We calculated minimum direct gaps for 6 crystals of three elements with vdW-DF-cx, using VASP, and put the results in the table below. All structures had already been relaxed with PBE+D3(BJ) before these calculations. The mean atomic mass follows directly from the chemical formula, so no calculation was needed for it.

| crystal | structure | minimum direct gap (eV) | mean atomic mass (u) |
|---|---|---|---|
| MoTe4Br | P-1 | 0.71 | 114 |
| B4AsN3 | Pmm2 | 0.40 | 20 |
| Na5PH2 | P4/mmm | 0.45 | 18 |
| Rb5PH2 | P4/mmm | 0.38 | 58 |
| Li5PH2 | P4/mmm | 0.65 | 8 |
| K5PH2 | P4/mmm | 0.56 | 29 |

The largest minimum direct gap in the table belongs to MoTe4Br, at 0.71 eV, and the smallest to Rb5PH2, at 0.38 eV. As far as this table goes, mean atomic mass and minimum direct gap look unrelated. Look at Li5PH2 0.65 eV, Na5PH2 0.45 eV, K5PH2 0.56 eV, Rb5PH2 0.38 eV. One element moves down the group, and minimum direct gap doesn't move in a single direction.